Films with (110) faces: minimum direct gap and electron affinity

The following table reports calculated minimum direct gap and electron affinity for 12 films with (110) faces. The calculations were made with PBE, and GPAW was used throughout. Before these calculations, the structures were relaxed with a different method, LDA.

```
crystal       crystal structure                    film  minimum direct gap (eV)  electron affinity (eV)
CaF2(110)              fluorite                   9.4 Å                      5.7                     0.8
CsCl(110)             CsCl type                  14.0 Å                      4.6                     0.9
ScAlN2(110)              P4/mmm                   6.4 Å                      1.3                     2.2
MgO(110)            zinc blende                  11.2 Å                      3.3                     2.5
SiO2(110)                rutile                   5.9 Å                      4.3                     3.8
GaPO4(110)               C222_1                  14.5 Å                      4.5                     3.9
InP(110)                      –  12 Å, P at the surface                      1.2                     4.0
Sn(110)                 diamond        11.8 Å, H-capped                      0.5                     4.0
ZnSnSb2(110)              I-42d                   4.4 Å                      0.9                     4.2
In4Se3(110)                Pnnm                   9.3 Å                      0.3                     4.3
ZrSnS4(110)                Imma                   5.1 Å                      1.1                     5.0
CdO(110)            zinc blende                  14.2 Å                      0.3                     5.4
```

The minimum direct gap generally decreases as the electron affinity increases. Where the electron affinity is larger, the minimum direct gap is for the most part smaller. Compare GaPO4(110) and ScAlN2(110): the electron affinity is larger for GaPO4(110) (3.9 eV against 2.2 eV), whereas the minimum direct gap of GaPO4(110) is larger (4.5 eV against 1.3 eV). This does not follow the tendency.